## Calculated formation energy and mean nearest-neighbour distance of crystals of three elements

Shown below are 14 crystals of three elements with their formation energy and mean nearest-neighbour distance. All values were calculated with HSE06 using VASP.

```
crystal,formation energy (eV/atom),mean nearest-neighbour distance (Å)
NaAlSe2 (I-42d),-1.193,2.5166
Mg4Te3S (Cm),-1.124,2.6269
Ni3PtSi8 (Pm-3m),-0.367,2.3553
AgBiSe2 (R3m),-0.221,2.6982
ZnCdTe2 (Pmc2_1),-0.588,2.7059
VCuO3 (R-3),-1.777,1.8041
LiLaO2 (P6_3/mmc),-2.869,1.9421
MgSn2S3 (Immm),-0.684,2.7086
ZnBeSe2 (Pmc2_1),-0.879,2.2903
Zn2SiO4 (I-42d),-2.183,1.7323
Ba4ClF7 (Pm),-3.810,2.6198
Ge2Bi2O7 (Fd-3m),-1.432,2.0035
SnSiO4 (P6_3mc),-2.120,1.6551
CaHfN2 (P4/nmm),-1.530,2.1087
```

Among these crystals, the formation energy is highest for AgBiSe2 and lowest for Ba4ClF7, at -0.221 eV/atom and -3.810 eV/atom respectively. The formation energy generally follows the mean nearest-neighbour distance. A larger mean nearest-neighbour distance usually comes with a higher formation energy, though not in every case. One counterexample is Ba4ClF7, whose mean nearest-neighbour distance of 2.6198 Å is larger than that of Ge2Bi2O7 (2.0035 Å), although its formation energy, -3.810 eV/atom, is lower than the -1.432 eV/atom of Ge2Bi2O7. The mean nearest-neighbour distance does not settle the formation energy, as Mg4Te3S and Ba4ClF7 show. Their mean nearest-neighbour distance is close (2.6269 Å against 2.6198 Å), while their formation energy is -1.124 eV/atom against -3.810 eV/atom. Grouping the table shows a mean formation energy of -2.076 eV/atom among the 5 crystals that contain oxygen and of -1.155 eV/atom among the remainder.